**Band gap and mean nearest-neighbour distance of single layers that contain sulfur**

VASP calculations at the PBEsol level supplied the band gap and mean nearest-neighbour distance of the 12 single layers that contain sulfur collected here.

| crystal | band gap (eV) | mean nearest-neighbour distance (Å) |
|---|---|---|
| W2MoTeSe3S2 | 1.62 | 2.4814 |
| WMo2Te2S4 | 1.47 | 2.4552 |
| Sn3TeSe3S2 | 0.49 | 2.6600 |
| VWTe2S2 | 0.00 | 2.4584 |
| TaS2 | 0.00 | 2.4586 |
| GeSn3Te3Se4S | 0.00 | 2.6597 |
| NbWMoSeS5 | 0.00 | 2.4157 |
| Zr2TeSe2S | 0.00 | 2.6398 |
| Zn2SeS | 0.00 | 2.4535 |
| Hf3Te2Se2S2 | 0.00 | 2.6113 |
| CuS | 0.00 | 2.2700 |
| SiSnSe3S | 0.00 | 2.4664 |

No other crystal in the table reaches the mean nearest-neighbour distance of Sn3TeSe3S2, 2.6600 Å, and none falls below that of CuS, 2.2700 Å. No clear link between mean nearest-neighbour distance and band gap emerges from these rows. Similar mean nearest-neighbour distances, 2.4552 Å for WMo2Te2S4 and 2.4535 Å for Zn2SeS, go here with clearly different band gaps, 1.47 eV and 0.00 eV.